## Crystals of space group P3m1, calculated elastic constant C12 and elastic constant C44

The table below lists elastic constant C12 and elastic constant C44 for 8 crystals of space group P3m1, calculated with MACE-MPA-0 in MACE. The mean atomic mass column is derived from the formula and was not calculated.

| crystal | mean atomic mass (u) | C12 (GPa) | C44 (GPa) |
|---|---|---|---|
| NbRuMo | 97 | 280.37 | 71.78 |
| Cd6TeSe4S | 96 | 32.76 | 11.67 |
| Ta3Nb4VC4 | 84 | 171.61 | 83.47 |
| AlIn2As2P | 73 | 44.38 | 22.13 |
| ZrHf2Nb3N6 | 68 | 198.57 | 149.38 |
| TaNb4CrN6 | 57 | 215.61 | 34.79 |
| CdGeCO | 53 | 117.26 | 24.11 |
| Si7GeSnC7 | 30 | 92.13 | 68.14 |

Elastic constant C12 and elastic constant C44 tend to rise together: where elastic constant C12 is higher, elastic constant C44 is usually higher. The tendency does not hold for NbRuMo and ZrHf2Nb3N6. With elastic constant C12 values of 280.37 GPa and 198.57 GPa, the elastic constant C44 of NbRuMo is lower: 71.78 GPa against 149.38 GPa. Elastic constant C12 is highest for NbRuMo (280.37 GPa) and lowest for Cd6TeSe4S (32.76 GPa).